A table of minimum direct gap and ionisation energy for films with (110) faces

Below are the minimum direct gap and ionisation energy of 18 films with (110) faces. None of these numbers comes from experiment. They were all calculated in GPAW 26.7.0 at the PBE level. Before these calculations, each structure was relaxed with PBEsol.

```
crystal       crystal structure             film  minimum direct gap (eV)  ionisation energy (eV)
ZnSe(110)           zinc blende           15.9 Å                    1.686                   5.638
GaN(110)            zinc blende            4.9 Å                    1.836                   5.569
GaCuSe2(110)              I-42d            9.8 Å                    1.097                   5.131
PbTe(110)             rock salt           13.6 Å                    0.791                   4.681
InN(110)            zinc blende           10.6 Å                    0.471                   5.191
SiO2(110)                rutile            5.9 Å                    4.110                   7.982
CdTe(110)           zinc blende            6.9 Å                    1.614                   5.200
SnO2(110)              I4_1/amd            5.7 Å                    2.072                   6.972
BeO(110)               P4_2/mnm            4.9 Å                    5.514                   6.967
BeTe(110)           zinc blende            9.9 Å                    2.254                   5.247
ZnTe(110)           zinc blende           13.0 Å                    1.784                   5.106
BAs(110)            zinc blende            8.5 Å                    1.286                   5.170
NaCl(110)             rock salt            4.0 Å                    4.503                   6.490
C(110)                  diamond  5.0 Å, H-capped                    2.333                   3.502
AlSb(110)           zinc blende           19.6 Å                    1.251                   4.820
HfTiO4(110)              Pmc2_1           10.7 Å                    3.060                   7.361
Li3Sb(110)                Fm-3m            9.2 Å                    0.882                   3.736
LiAgTe(110)        half-Heusler            9.2 Å                    1.211                   4.318
```

There is a trend here. As the ionisation energy goes up, the minimum direct gap tends to go up too. Expect some exceptions. Here is a case that breaks the rule. InN(110) has an ionisation energy of 5.191 eV, C(110) one of 3.502 eV. So the ionisation energy is higher for InN(110). Its minimum direct gap is 0.471 eV, though, and that is smaller than 2.333 eV for C(110). Start with the extremes. BeO(110) has the largest minimum direct gap in the table, at 5.514 eV. InN(110) has the smallest, at 0.471 eV. Look at the 4 crystals that contain oxygen. On average their minimum direct gap is 3.689 eV. For all the others it is 1.643 eV.